The following table holds calculated defect formation energy and maximum shift of a host atom for 13 point defects in crystals that contain copper. The calculations used r2SCAN and were run in the unnamed plane-wave code.

| crystal | crystal structure | defect | defect formation energy (eV) | max. shift of a host atom (Å) |
|---|---|---|---|---|
| Cu3Ge | P6_3/mmc | N interstitial, cell of 25 atoms | 2.43 | 0.39 |
| Ga3InCu4O8 | P2/m | Cu vacancy (site 1 of 2), cell of 31 atoms | 1.21 | 0.08 |
| Al4CoCu2Ir | Cmm2 | Al-on-Co antisite, cell of 32 atoms | 2.97 | 0.23 |
| TaAlCu | Amm2 | Cu-on-Al antisite (next to 4 Al, 2 Cu and 6 Ta), cell of 36 atoms | 0.72 | 0.12 |
| Y3ScCu4 | Im-3m | Y vacancy, cell of 31 atoms | 2.36 | 0.23 |
| ThRbCuS3 | Cmcm | Cu vacancy, cell of 35 atoms | 1.48 | 0.24 |
| YCu | CsCl type | Cu-on-Y antisite, cell of 32 atoms | 2.15 | 0.39 |
| La2CuIr4Si3 | P-4m2 | O interstitial, cell of 31 atoms | -2.28 | 0.64 |
| Cu3PS4 | Pmn2_1 | H interstitial, cell of 33 atoms | 1.52 | 0.58 |
| SrCu2O3 | Cmmm | Sr vacancy, cell of 35 atoms | 6.30 | 0.20 |
| In5CuSe8 | F-43m | In vacancy (4-fold site), cell of 27 atoms | 3.43 | 0.21 |
| InCu3O2 | R-3m | O vacancy, cell of 23 atoms | 2.42 | 1.03 |
| Cd3Cu2Sn3O8 | C2 | Sn vacancy (site 1 of 2), cell of 31 atoms | 0.91 | 1.75 |

In this table, the maximum shift of a host atom and the defect formation energy are not related in any clear way. The 4 crystals that contain oxygen have a mean maximum shift of a host atom of 0.77 Å, the others one of 0.34 Å. No crystal here exceeds the Sn vacancy in Cd3Cu2Sn3O8 in maximum shift of a host atom, and none falls below the Cu vacancy in Ga3InCu4O8. The defect energies apply to neutral defects, with atoms exchanged with the pure elements.